Calculated mean nearest-neighbour distance, surface energy and ionisation energy of films that contain hafnium

This table lists the mean nearest-neighbour distance, surface energy and ionisation energy of 7 films that contain hafnium. All values were calculated with r2SCAN+D3(BJ) in the unnamed plane-wave code.

\begin{tabular}{lrrrrr}
\hline
crystal & crystal structure & film & mean nearest-neighbour distance (Å) & surface energy (J/m²) & ionisation energy (eV) \\
\hline
HfO2(001) & P2\_1/c & 5.2 Å & 1.976 & 1.66 & 7.436 \\
KLaHf2O6(100) & I-42m & 11.4 Å & 2.123 & 1.47 & 6.187 \\
Sr2HfSnO6(100) & I4/m & 5.6 Å & 2.079 & 1.42 & 5.618 \\
ZrHfO4(100) & Pmmn & 8.9 Å & 2.054 & 1.91 & 5.335 \\
Ba2HfSe4(100) & I4/mmm & 12.8 Å & 2.771 & 0.56 & 4.565 \\
Hf2InPt2Sb(110) & I-42d & 4.5 Å & 2.624 & 1.94 & 4.135 \\
Ba2HfO4(001) & I4/mmm & 20.0 Å & 2.260 & 0.74 & 3.836 \\
\hline
\end{tabular}

In this set, Ba2HfSe4(100) has the largest mean nearest-neighbour distance: 2.771 Å. HfO2(001) lies at the other end, with 1.976 Å. A rough rule holds in this set. A larger mean nearest-neighbour distance tends to come with a lower ionisation energy. Treat it as a tendency only. The trend does not hold for every pair. Compare KLaHf2O6(100) with ZrHfO4(100). The mean nearest-neighbour distance of KLaHf2O6(100) is 2.123 Å, that of ZrHfO4(100) is 2.054 Å. But the ionisation energy of KLaHf2O6(100) is higher, at 6.187 eV against 5.335 eV. Another exception is Ba2HfSe4(100) compared with Ba2HfO4(001). The mean nearest-neighbour distance of Ba2HfSe4(100) is larger (2.771 Å vs. 2.260 Å). Its ionisation energy, however, is higher (4.565 eV vs. 3.836 eV).